**Calculated distance to the site's neighbours, maximum gap near the Fermi level and change in volume per atom of point defects in crystals that contain vanadium**

Calculations with r2SCAN, run in the unnamed plane-wave code, supplied the distance to the site's neighbours, maximum gap near the Fermi level and change in volume per atom of the 14 point defects in crystals that contain vanadium collected in the table below.

| crystal | crystal structure | defect | mean distance to neighbours (Å) | max. gap near the Fermi level (eV) | change in volume (%) |
|---|---|---|---|---|---|
| V2O5 | Pmmn | P-doped, cell of 28 atoms | 1.51 | 1.266 | 4.669 |
| TaVO5 | P2_1/m | 5% N | 1.66 | 0.689 | 0.248 |
| CaV2O5 | Pmmn | Cr-doped, cell of 32 atoms | 1.69 | 0.537 | -0.119 |
| LuVO4 | I4_1/a | Ge-doped, cell of 24 atoms | 1.77 | 2.770 | 0.009 |
| LaVO4 | I4_1/amd | 12.5% W | 1.78 | 3.428 | 0.947 |
| VAg3O4 | C2/c | F-doped, cell of 32 atoms | 1.83 | 0.905 | 1.424 |
| Ta3VO10 | Amm2 | Mo-doped, cell of 42 atoms | 1.87 | 1.949 | 1.898 |
| NbVO5 | Cm | Ta-doped, cell of 28 atoms | 2.00 | 2.079 | -0.393 |
| ScVO4 | I4_1/a | Bi-doped, cell of 24 atoms | 2.00 | 2.293 | 4.058 |
| Sr3V2O8 | R-3m | S-doped, cell of 52 atoms | 2.14 | 3.422 | 2.822 |
| CaVO2 | C2/m | Ti-doped, cell of 32 atoms | 2.19 | 0.450 | 0.246 |
| VCoSi | half-Heusler | Fe-doped, cell of 48 atoms | 2.32 | 0.657 | 0.120 |
| BiVO4 | I4_1/a | 3.12% S | 2.35 | 1.955 | 3.877 |
| VAg3Te4 | P-43m | Na-doped, cell of 32 atoms | 2.94 | 0.514 | 3.675 |

The maximum gap near the Fermi level and the distance to the site's neighbours show no clear connection in this table. Ti-doped CaVO2 has the smallest maximum gap near the Fermi level in the table (0.450 eV), and LaVO4 with 12.5% W the largest (3.428 eV).